**A table of defect formation energy, outward shift of the neighbours and maximum shift of a host atom for point defects in crystals that contain oxygen**

All values in the table are calculated results: the defect formation energy, outward shift of the neighbours and maximum shift of a host atom of 8 point defects in crystals that contain oxygen, obtained with PET-OMat-S in UPET 0.3.1.

| crystal | crystal structure | defect | defect formation energy (eV) | mean outward shift of neighbours (Å) | max. shift of a host atom (Å) |
|---|---|---|---|---|---|
| MgCdSn2O6 | R3 | Sn vacancy (site 2 of 2), cell of 39 atoms | 10.0 | 0.276 | 0.5 |
| ZrO2 | rutile | Zr vacancy, cell of 23 atoms | 16.6 | 0.236 | 0.6 |
| GaCuO2 | R-3m | Ga vacancy, cell of 27 atoms | 5.8 | 0.201 | 0.2 |
| ZrRuO4 | Cmmm | Zr vacancy, cell of 23 atoms | 9.8 | 0.197 | 0.3 |
| ZrSiO4 | I4_1/a | Zr vacancy, cell of 23 atoms | 16.3 | 0.137 | 0.2 |
| Sr2TaAlO6 | Fm-3m | Sr vacancy, cell of 39 atoms | 7.8 | 0.065 | 0.1 |
| Li2NbSbO6 | R-3 | Nb-on-Sb antisite, cell of 40 atoms | -3.9 | 0.005 | 0.0 |
| LuBi2ClO4 | P4/mmm | Cl vacancy, cell of 31 atoms | 3.0 | 0.005 | 0.0 |

Most of the time, the crystals whose maximum shift of a host atom is larger are also the ones whose outward shift of the neighbours is larger. The Zr vacancy in ZrO2 and the Sn vacancy in MgCdSn2O6 depart from this pattern. The maximum shift of a host atom is larger for the Zr vacancy in ZrO2 (0.6 Å) than for the Sn vacancy in MgCdSn2O6 (0.5 Å), yet the outward shift of the neighbours of the Zr vacancy in ZrO2, at 0.236 Å, is smaller than the 0.276 Å found for the Sn vacancy in MgCdSn2O6. For these neutral defects, the energies assume that atoms are exchanged with the pure elements.